Computed volume per atom and maximum zone-centre phonon frequency without LO shift for a set of crystals of space group Pmmm that contain ruthenium

For 9 crystals of space group Pmmm that contain ruthenium, the volume per atom and maximum zone-centre phonon frequency without LO shift were computed with PET-OMat-S using UPET, and the results are collected in the following table.

```
crystal      volume per atom (Å³)  max. phonon at Γ, no LO shift (cm⁻¹)
Hf2RuSiN4                  10.695                                   648
Ta2Co3Ru3                  13.475                                   218
Cu3Ru                      12.491                                   236
CoPdPtRu                   14.022                                   217
TiAl3Ru2                   14.457                                   381
Sc4AlInRu2                 18.862                                   320
TaCoNiRu                   13.111                                   250
Co3Ni2IrRu2                12.108                                   245
NiPdPtRu                   13.924                                   216
```

Within this set, the volume per atom cannot be inferred from the maximum zone-centre phonon frequency without LO shift in any clear way. The volumes per atom range from 10.695 Å³ for Hf2RuSiN4 to 18.862 Å³ for Sc4AlInRu2.